The table lists the bulk modulus and transverse speed of sound of 9 crystals of four elements, calculated with PET-OMAD-S in UPET.

```
crystal      structure  bulk modulus (GPa)  transverse speed of sound (km/s)
CaTiPN             R3m               125.1                               4.0
ZrHfTiN3         P-6m2               242.6                               3.9
Y4Sb2AsP          P2/m                73.1                               2.7
Al2Ga2Se5S          Cm                52.1                               2.2
MgZrGaRu         F-43m               124.8                               2.2
ZnH4SeN2          P2_1                28.0                               2.2
Zn2CdSe2S           Cm                61.6                               2.1
Cd4TeSe2S         P3m1                49.3                               1.6
Li2Al3AgTe6       P31m                41.5                               1.5
```

The transverse speed of sound tended to be higher where the bulk modulus was higher, with some exceptions. For Zn2CdSe2S and ZnH4SeN2, the relation was reversed: Zn2CdSe2S had the higher bulk modulus (61.6 GPa, compared with 28.0 GPa), yet its transverse speed of sound (2.1 km/s) was lower than that of ZnH4SeN2 (2.2 km/s). The mean bulk modulus was 47.8 GPa among the 4 crystals that contain selenium and 121.4 GPa among those that did not.